Computed values of band gaps for crystals that contain oxygen

I used PySCF with revPBE to calculate the band gaps of 6 crystals that contain oxygen. The table collects the results. I had relaxed the crystal structures with PBE before these calculations. No calculation was needed for the mean atomic mass, since the formula fixes it.

| crystal | structure | mean atomic mass (u) | band gap (eV) |
|---|---|---|---|
| ZrO2 | P4_2/nmc | 41.07 | 4.0 |
| La2O3 | P-3m1 | 65.16 | 3.9 |
| ZrO2 | Pca2_1 | 41.07 | 3.8 |
| Na6IBrO2 | P4/mmm | 37.67 | 2.0 |
| FeO | rock salt | 35.92 | 0.0 |
| EuO | rock salt | 83.98 | 0.0 |

There is no clear tendency linking the band gap with the mean atomic mass among these crystals. Calculated with revPBE, band gaps are usually smaller than those found in measurements.